Using VASP at the PBE level, the net spin moment per atom, volume per atom and density were computed for 7 crystals of three elements, and the table below reports them. While the other values are calculated, the mean atomic mass is simply obtained from the chemical formula.

| crystal | net moment per atom (μB) | volume per atom (Å³) | density (g/cm³) | mean atomic mass (u) |
|---|---|---|---|---|
| MnFe2O4 (spinel) | 0.714 | 10.772 | 5.1 | 33 |
| Mn2PBr (R-3m) | 0.000 | 18.831 | 4.9 | 55 |
| CoNi3W8 (Pm-3m) | 0.204 | 15.931 | 14.8 | 142 |
| ErCo4Si (P-6m2) | 1.151 | 13.645 | 8.7 | 72 |
| Li3Zn3Cr2 (P4mm) | 0.947 | 15.810 | 4.2 | 40 |
| Co3IrRu3 (P3m1) | 0.644 | 12.814 | 12.4 | 96 |
| RbFeTe2 (C2/c) | 0.000 | 36.273 | 4.5 | 99 |

Comparing the columns shows that a smaller volume per atom mostly accompanies a larger net spin moment per atom, even if the pattern has exceptions. One exception is ErCo4Si compared with MnFe2O4. Although the net spin moment per atom of ErCo4Si is larger, at 1.151 μB against 0.714 μB, its volume per atom of 13.645 Å³ is larger than the 10.772 Å³ of MnFe2O4. The comparison of Li3Zn3Cr2 with Co3IrRu3 gives another exception. Although the net spin moment per atom of Li3Zn3Cr2 is larger at 0.947 μB, against 0.644 μB for Co3IrRu3, its volume per atom of 15.810 Å³ is larger than the 12.814 Å³ found for Co3IrRu3. Looking at the volume per atom column, RbFeTe2 stands at the top with 36.273 Å³, whereas MnFe2O4, at 10.772 Å³, has the smallest volume per atom of the table.